## Poisson's ratio and elastic constant C44 of elemental crystals

Using CP2K 2026.2 with PBE, we computed the Poisson's ratio and elastic constant C44 of 10 elemental crystals. The table summarizes the results.

| crystal | Poisson's ratio | C44 (GPa) |
|---|---|---|
| C (diamond) | 0.0672 | 563 |
| C (P6_3/mmc) | 0.0646 | 465 |
| Os (hcp) | 0.2326 | 266 |
| Re (hcp) | 0.2946 | 163 |
| Hf (hcp) | 0.2715 | 57 |
| Ge (P4_32_12) | 0.1752 | 43 |
| Sc (hcp) | 0.2694 | 28 |
| Y (hcp) | 0.2454 | 25 |
| Au (hcp) | 0.4158 | 20 |
| Sn (I4/mmm) | 0.4220 | 17 |

As the Poisson's ratio rises, the elastic constant C44 mostly drops, though not in every case. Compare Re and Y: Re has the higher Poisson's ratio, 0.2946 against 0.2454, yet its elastic constant C44 of 163 GPa is higher than the 25 GPa found for Y. The highest Poisson's ratio in the table belongs to Sn (0.4220), the lowest to C (P6_3/mmc) (0.0646).